The table below gives the mean nearest-neighbour distance, formation energy and density of 15 crystals that contain silicon, calculated with PBEsol in the unnamed plane-wave code. Unlike the other columns, the mean atomic mass needs no calculation, since the formula alone fixes it. A word of caution: whether all of these crystals can be made is not something these calculations reveal. Some exist only on paper.

```
crystal,mean nearest-neighbour distance (Å),formation energy (eV/atom),mean atomic mass (u),density (g/cm³)
RuWSi (P-62m),2.4298,-0.2693,104.33,12.537
ZrTa2MoSi2 (Fmm2),2.5997,-0.5742,100.87,10.415
Ta2Si3Ge (P4mm),2.6847,-0.4393,86.46,9.725
LaRh3Si2 (P6/mmm),2.5590,-1.0575,83.97,8.561
ZrTaSi2 (R-3m),2.5854,-0.4357,82.09,7.686
Si4GeSn5 (R3m),2.5447,0.1795,77.85,4.762
ZrPdSi2Ge2 (C2),2.6467,-0.3016,66.51,6.855
Si5SnAs8 (Pm),2.3822,0.1436,61.32,4.367
Si4Ge3Sn3PbC5 (Pm),2.0705,0.5189,59.60,5.745
Ti3Ni4Si (Pm),2.4047,-0.5251,50.81,6.722
Cd2SiSnO6 (Fm-3m),1.9789,-1.5256,46.76,7.173
TiMoSi4 (F222),2.5022,-0.6157,42.69,5.250
ZrTi2NbSi8 (Amm2),2.5111,-0.6466,42.05,4.756
ZrSiGe2O6 (Pmm2),1.8577,-2.1071,36.06,4.932
Si2GeC (Cm),2.0616,0.2886,35.20,3.920
```

You will see that mean nearest-neighbour distance and mean atomic mass tend to rise together: where the mean nearest-neighbour distance is larger, the mean atomic mass is mostly higher as well. ZrPdSi2Ge2 and RuWSi run against this: ZrPdSi2Ge2 has the larger mean nearest-neighbour distance (2.6467 Å against 2.4298 Å), yet its mean atomic mass is lower (66.51 u against 104.33 u). Of all the crystals listed, Ta2Si3Ge has the largest mean nearest-neighbour distance (2.6847 Å) and ZrSiGe2O6 the smallest (1.8577 Å).